Each row of the table is one of 8 crystals of three elements. The columns give formation energy, density, mean nearest-neighbour distance and band gap, calculated with PBE+D3(BJ) and the program Quantum ESPRESSO.

| crystal | structure | formation energy (eV/atom) | density (g/cm³) | mean nearest-neighbour distance (Å) | band gap (eV) |
|---|---|---|---|---|---|
| Bi3SbTe6 | Cm | -0.2021 | 7.64 | 3.07 | 0.2 |
| CuSbTe2 | Pnma | 0.0058 | 6.54 | 2.62 | 0.2 |
| CdSbTe3 | C2/m | 0.0196 | 6.24 | 2.80 | 0.0 |
| SbAsO3 | P2_1/c | -1.2371 | 5.11 | 1.87 | 3.2 |
| In2SeS2 | P-3m1 | -0.3504 | 4.57 | 2.50 | 0.0 |
| Cd2BrCl3 | Fmm2 | -1.1040 | 3.80 | 2.52 | 2.7 |
| CdPO3 | R3 | -1.4314 | 3.77 | 1.70 | 1.4 |
| HgSiF6 | P4/mmm | -2.0431 | 3.75 | 1.87 | 0.0 |

For Bi3SbTe6 the mean nearest-neighbour distance is 3.07 Å, the largest value in the table. For CdPO3 it is 1.70 Å, the smallest value. There is a general trend between the formation energy and the mean nearest-neighbour distance. It is not strict, but a higher formation energy mostly means a larger mean nearest-neighbour distance. An exception to the trend: CuSbTe2 has a higher formation energy than Bi3SbTe6 (0.0058 eV/atom against -0.2021 eV/atom), but a smaller mean nearest-neighbour distance (2.62 Å against 3.07 Å). With PBE+D3(BJ), calculated band gaps usually come out smaller than measured band gaps.